Crystals that contain selenium: longitudinal speed of sound, Debye temperature and bulk modulus

The table below lists the longitudinal speed of sound, Debye temperature and bulk modulus of 7 crystals that contain selenium, calculated with MACE-MPA-0 in MACE.

| crystal | structure | longitudinal speed of sound (km/s) | elastic Debye temperature (K) | bulk modulus (GPa) |
|---|---|---|---|---|
| Mg2SeS | R-3m | 6.12 | 445.67 | 69 |
| RuTeSe | Pmn2_1 | 5.32 | 350.15 | 136 |
| Mg4Se3S5 | P1 | 4.73 | 275.63 | 46 |
| Mg2CdSe2S | Cmc2_1 | 4.34 | 236.47 | 47 |
| Li5TaSe5 | C2/m | 3.55 | 231.20 | 33 |
| Mg3Cd3SeS5 | P31m | 4.38 | 231.11 | 48 |
| In2SeS | P4/mmm | 2.93 | 190.62 | 28 |

RuTeSe shows the highest bulk modulus in the table (136 GPa), while the lowest belongs to In2SeS (28 GPa). Taken as a whole, the table shows a tendency for the bulk modulus to be higher in crystals whose longitudinal speed of sound is higher. For Mg2SeS (longitudinal speed of sound 6.12 km/s, bulk modulus 69 GPa) and RuTeSe (longitudinal speed of sound 5.32 km/s, bulk modulus 136 GPa), the tendency fails: the higher longitudinal speed of sound belongs to Mg2SeS, yet its bulk modulus is lower.